Here 7 crystals that contain lutetium are set out with their elastic constant C33 and formation energy. None of these figures is measured: each was computed with PET-MAD-S 1.6 in UPET.

| crystal | structure | C33 (GPa) | formation energy (eV/atom) |
|---|---|---|---|
| Lu6ZnGeC2 | P4/mmm | 216.8 | -0.60 |
| LuB2C2 | P4/mbm | 213.1 | -0.54 |
| Lu2AlAs3 | P-6m2 | 200.2 | -1.03 |
| LuWAs3 | R-3c | 130.5 | -0.30 |
| LuCdGe | P6_3mc | 106.7 | -0.39 |
| LuMg | WC type | 92.2 | 0.06 |
| BaLu2Hf | P-6m2 | 80.2 | 0.23 |

Looking down the elastic constant C33 column, the values run from 80.2 GPa for BaLu2Hf up to 216.8 GPa for Lu6ZnGeC2. As a general tendency, where the formation energy is higher, the elastic constant C33 is lower. Compare Lu6ZnGeC2 with Lu2AlAs3: Lu6ZnGeC2 has the higher formation energy, -0.60 eV/atom as against -1.03 eV/atom, and yet its elastic constant C33 (216.8 GPa) is higher than that of Lu2AlAs3 (200.2 GPa).